Calculated maximum atomic spin moment, gap between filled and empty levels and substitution energy of ruthenium-doped crystals

Here you find 9 ruthenium-doped crystals with their maximum atomic spin moment, gap between filled and empty levels and substitution energy, all calculated with PBEsol using the unnamed plane-wave code.

| crystal | crystal structure | defect | max. spin moment of an atom (μB) | gap between filled and empty levels (eV) | substitution energy (eV) |
|---|---|---|---|---|---|
| GaN | zinc blende | Ru-doped, cell of 32 atoms | 0.367 | 0.000 | 4.8 |
| LaNbO4 | I4_1/a | Ru-doped, cell of 48 atoms | 0.479 | 0.024 | 7.8 |
| LaAlO3 | R-3c | Ru-doped, cell of 40 atoms | 0.609 | 0.000 | 6.7 |
| Al2O3 | R-3c | Ru-doped, cell of 70 atoms | 0.656 | 0.217 | 7.1 |
| ZnTe | zinc blende | Ru-doped, cell of 32 atoms | 1.109 | 0.000 | 3.1 |
| ZrO2 | P4_2/nmc | Ru-doped, cell of 48 atoms | 1.161 | 0.209 | 9.1 |
| KNbO3 | Amm2 | Ru-doped, cell of 40 atoms | 1.420 | 0.529 | 6.9 |
| LiLa2FeO6 | R-3 | Ru-doped, cell of 40 atoms | 2.233 | 0.000 | 1.1 |
| HfSiO4 | I4_1/amd | Ru-doped, cell of 48 atoms | 2.441 | 0.579 | 11.1 |

- The 3 crystals that contain lanthanum have a mean gap between filled and empty levels of 0.008 eV. For the others the mean is 0.256 eV.
- I see a tendency for gap between filled and empty levels and substitution energy to go up together, with some exceptions.
- There are exceptions, such as Ru-doped KNbO3 and Ru-doped LaNbO4: Ru-doped KNbO3 has the larger gap between filled and empty levels (0.529 eV against 0.024 eV), yet its substitution energy is lower (6.9 eV against 7.8 eV).

All defects here are neutral. Their energies refer to atoms exchanged with the pure elements.